# Crystals that contain tungsten compared by mean nearest-neighbour distance and formation energy

The values of mean nearest-neighbour distance and formation energy in this table are calculated, not measured. They come from LDA runs in VASP 6.6.1 for 14 crystals that contain tungsten. The mean atomic mass is given for reference. It follows from the formula alone.

| crystal | structure | mean nearest-neighbour distance (Å) | mean atomic mass (u) | formation energy (eV/atom) |
|---|---|---|---|---|
| HfWO5 | Cc | 1.8553 | 63.19 | -3.033 |
| W2N | I4_1/amd | 2.0917 | 127.23 | -0.378 |
| WTeS | P6_3mc | 2.5048 | 114.50 | -0.499 |
| WSe2 | P6_3mc | 2.5140 | 113.93 | -0.592 |
| TaNbW2Se8 | P-6m2 | 2.5438 | 106.11 | -0.721 |
| Ni2Pt2W | C2/m | 2.5674 | 138.28 | -0.257 |
| W2Si3 | I4/mmm | 2.5873 | 90.39 | -0.202 |
| NiW3 | Fm-3m | 2.6500 | 152.55 | 0.256 |
| TiAl6W | P4/mmm | 2.6610 | 49.20 | -0.305 |
| Pt2W | Cmcm | 2.7118 | 191.33 | -0.372 |
| Ta3Pt5W2 | P4/mmm | 2.7462 | 188.59 | -0.474 |
| Ta3NbW4 | Pmmm | 2.7465 | 171.39 | -0.088 |
| AgPtW3Mo3 | Pmmm | 2.7660 | 142.79 | 0.176 |
| Ta3Nb3W2 | Pmmm | 2.7807 | 148.66 | -0.030 |

The mean nearest-neighbour distance is largest for Ta3Nb3W2, with 2.7807 Å. It is smallest for HfWO5, with 1.8553 Å. Where the formation energy is higher, the mean nearest-neighbour distance is mostly larger too. Ni2Pt2W has a higher formation energy than Ta3Pt5W2, at -0.257 eV/atom against -0.474 eV/atom. Yet its mean nearest-neighbour distance is smaller, at 2.5674 Å against 2.7462 Å. W2N and Pt2W match closely in formation energy (-0.378 eV/atom, -0.372 eV/atom). Their mean nearest-neighbour distance values of 2.0917 Å and 2.7118 Å do not.